Here are minimum direct gap, density, mean nearest-neighbour distance and formation energy for 14 crystals that contain oxygen. The calculations used PBEsol and were carried out in the unnamed code. These calculations do not show whether each crystal can be made. Some of them exist only on paper.

\begin{tabular}{lrrrrr}
\hline
crystal & structure & minimum direct gap (eV) & density (g/cm³) & mean nearest-neighbour distance (Å) & formation energy (eV/atom) \\
\hline
Ba2SnPbO6 & I4/m & 0.5 & 7.806 & 2.214 & -2.04 \\
SrZnTeO & Cmcm & 0.6 & 5.159 & 2.156 & -1.38 \\
Ce2CdSnO6 & R3 & 0.7 & 6.763 & 2.252 & -2.37 \\
SrCaPt3O8 & R3m & 0.9 & 7.900 & 2.071 & -1.43 \\
K2TiWO6 & Amm2 & 1.1 & 5.478 & 1.989 & -2.44 \\
Ti2SnPbO6 & P4/mmm & 1.2 & 7.193 & 2.113 & -2.32 \\
Zr4GeO10 & Immm & 1.3 & 6.292 & 2.139 & -2.96 \\
ZnCdGe2O6 & R3 & 2.1 & 6.544 & 1.930 & -1.57 \\
Zr2TiGeO8 & Cmm2 & 2.1 & 5.289 & 1.950 & -2.89 \\
PbZrO3 & P4mm & 2.6 & 7.984 & 2.131 & -2.52 \\
NbAlO4 & P2\_1 & 2.7 & 5.208 & 1.902 & -2.81 \\
Sr3Zr2TiO9 & Cmmm & 2.9 & 5.284 & 2.118 & -3.30 \\
LaLuAl2O6 & I-42m & 3.8 & 7.459 & 1.987 & -3.34 \\
LuTaO4 & Cmc2\_1 & 3.8 & 8.962 & 1.989 & -3.19 \\
\hline
\end{tabular}

- The 3 crystals that contain tin have a mean minimum direct gap of 0.8 eV. The others have a mean of 2.2 eV.
- Where the minimum direct gap is larger, the formation energy is usually lower.
- ZnCdGe2O6 and K2TiWO6 run against this tendency. The minimum direct gap of ZnCdGe2O6 is larger, at 2.1 eV against 1.1 eV. Yet its formation energy is higher, at -1.57 eV/atom against -2.44 eV/atom.
- A further case runs against the tendency. For PbZrO3, the minimum direct gap is 2.6 eV, and for Zr4GeO10 it is 1.3 eV. The formation energy of PbZrO3 is higher, at -2.52 eV/atom compared to -2.96 eV/atom for Zr4GeO10.